Summary of density, elastic constant C11, shear modulus and elastic constant C12 across crystals that contain copper

I've put the density, elastic constant C11, shear modulus and elastic constant C12 of 16 crystals that contain copper into the table below. The figures come from MACE-MPA-0 calculations run in MACE.

| crystal | structure | density (g/cm³) | C11 (GPa) | shear modulus (GPa) | C12 (GPa) |
|---|---|---|---|---|---|
| GaCuS2 | P6_3/mmc | 4.2 | 90.32 | 21.2 | 42.62 |
| Ga3CuAs2Se2 | P-4m2 | 5.2 | 108.47 | 28.6 | 26.16 |
| Cu3BiS4 | P-43m | 5.3 | 69.62 | 12.0 | 53.11 |
| NaHfCu3Se4 | P-43m | 5.4 | 68.36 | 12.5 | 28.70 |
| LaTi2CuO6 | P4/mmm | 5.5 | 332.41 | 55.4 | 119.46 |
| Ga2CuAgO4 | P-6m2 | 6.5 | 203.91 | 52.5 | 75.06 |
| AlCu2Ag | R3m | 7.5 | 153.51 | 36.1 | 79.54 |
| AlCu2Mo | F-43m | 7.7 | 168.10 | 30.2 | 159.42 |
| CoCu2 | CdI2 type | 8.9 | 270.63 | 66.2 | 117.32 |
| Co5Cu | P-3m1 | 9.0 | 343.44 | 91.0 | 132.32 |
| Al2CuIr | P4/mmm | 9.6 | 223.68 | 68.0 | 154.44 |
| Cu5W | P6_322 | 11.0 | 275.69 | 50.9 | 178.74 |
| NiCu2Pt | I4/mmm | 12.4 | 208.80 | 58.6 | 155.66 |
| Ta3Cu4 | I4/mmm | 12.8 | 220.90 | 47.1 | 128.27 |
| NiCu3Pt2 | P-3m1 | 13.2 | 306.52 | 69.5 | 138.14 |
| Cu2Ir | I4/mmm | 13.6 | 262.46 | 52.3 | 123.52 |

The elastic constant C12 ranges from 26.16 GPa for Ga3CuAs2Se2 up to 178.74 GPa for Cu5W. Broadly, the higher the density, the higher the elastic constant C12, though the rule is not strict. There are exceptions, such as Cu2Ir compared with AlCu2Mo. The density is higher for Cu2Ir, at 13.6 g/cm³ rather than 7.7 g/cm³, and yet the elastic constant C12 is lower, at 123.52 GPa rather than 159.42 GPa. If you take the 3 crystals that contain gallium, their mean elastic constant C12 comes to 47.95 GPa, against 120.66 GPa for the remainder.